Minimum optical phonon frequency and bulk modulus of crystals that contain silver

The table lists the minimum optical phonon frequency and bulk modulus of 8 crystals that contain silver, calculated with PBEsol in VASP.

| crystal | min. optical phonon at Γ (cm⁻¹) | bulk modulus (GPa) |
|---|---|---|
| Sr2AgIO6 (Fm-3m) | −180.3 | 111.5 |
| LiIn2AgSe4 (I-4) | 38.2 | 41.4 |
| SrAg2As2 (P4/nmm) | 44.1 | 73.7 |
| LiAg2 (P2/m) | 57.3 | 67.8 |
| NiAg2Sn (P4/nmm) | 66.4 | 120.1 |
| InNiAg (P3m1) | 76.0 | 127.8 |
| AgAuPd2 (Heusler) | 125.2 | 169.1 |
| AlAg2Pd (F-43m) | 126.0 | 143.7 |

On the whole, the minimum optical phonon frequency and the bulk modulus rise together, with a higher minimum optical phonon frequency mostly matching a higher bulk modulus. A departure from this pattern appears for LiAg2 and Sr2AgIO6. The minimum optical phonon frequency is higher for LiAg2 (57.3 cm⁻¹) than for Sr2AgIO6 (−180.3 cm⁻¹), yet the bulk modulus is lower for LiAg2 (67.8 GPa) than for Sr2AgIO6 (111.5 GPa). Across the table, the minimum optical phonon frequency spans from −180.3 cm⁻¹ for Sr2AgIO6 up to 126.0 cm⁻¹ for AlAg2Pd. In the table, imaginary phonon frequencies are listed as negative values. Their presence means that the structure is unstable in the given arrangement.